Density and c-axis lattice thermal conductivity at 300 K of crystals of space group R-3c

Calculated values of the density and c-axis lattice thermal conductivity at 300 K for 10 crystals of space group R-3c are collected in the table. The calculations used PET-MAD-S 1.6 in UPET.

| crystal | density (g/cm³) | c-axis lattice thermal conductivity at 300 K (W/(m K)) |
|---|---|---|
| CaCO3 | 2.7 | 3.6 |
| CdCO3 | 5.0 | 4.1 |
| ZnCO3 | 4.5 | 5.0 |
| La2O3 | 6.2 | 5.1 |
| ScBSe3 | 4.3 | 5.2 |
| ScBS3 | 2.6 | 5.7 |
| LaAlO3 | 6.6 | 11.6 |
| InBO3 | 5.5 | 16.5 |
| ScBO3 | 3.4 | 16.5 |
| AlBO3 | 3.6 | 39.7 |

In this table, no clear link between the c-axis lattice thermal conductivity at 300 K and the density can be seen. Take ZnCO3 (c-axis lattice thermal conductivity at 300 K 5.0 W/(m K), density 4.5 g/cm³) and La2O3 (c-axis lattice thermal conductivity at 300 K 5.1 W/(m K), density 6.2 g/cm³): nearly the same c-axis lattice thermal conductivity at 300 K, but clearly different density.